The table lists the maximum atomic spin moment and gap between filled and empty levels of 10 point defects in crystals that contain nitrogen, calculated with PBE in SIESTA. All values refer to crystal structures that had been relaxed with LDA in an earlier step.

```
crystal    crystal structure                                                                    defect  max. spin moment of an atom (μB)  gap between filled and empty levels (eV)
Si9Ge3N16                 P1                                                 C-doped, cell of 28 atoms                              0.55                                     0.815
GaAlN2                  P3m1                                              Al vacancy, cell of 35 atoms                              0.66                                     0.196
AlBN2                  P-4m2      N vacancy, −1.2% biaxial strain in the (001) plane, cell of 63 atoms                              0.19                                     0.357
Al5GaN6                   Cm                                Al vacancy (site 5 of 5), cell of 35 atoms                              0.54                                     0.331
Si3Ge3N8                  R3                       N vacancy (next to 1 Ge and 2 Si), cell of 27 atoms                              0.35                                     0.329
HfSi2N4                   Pm                                                                  12.5% Ga                              0.22                                     0.000
Si2N2O                Cmc2_1                                                Cl-doped, cell of 30 atoms                              0.22                                     0.506
Sc2InN3                P-3m1  N interstitial, +3% biaxial strain in the (0001) plane, cell of 25 atoms                              0.36                                     0.246
Al2GaInN4              P-42m                                          N interstitial, cell of 33 atoms                              0.37                                     0.703
SiGeN2O                   Cc                                          N interstitial, cell of 31 atoms                              0.52                                     1.408
```

The maximum atomic spin moment ranges from 0.19 μB for the N vacancy in AlBN2 to 0.66 μB for the Al vacancy in GaAlN2. Maximum atomic spin moment and gap between filled and empty levels do not appear to be related in any clear way here. Averaged over the 3 crystals that contain gallium, the maximum atomic spin moment is 0.52 μB. For the remaining crystals the mean is 0.34 μB.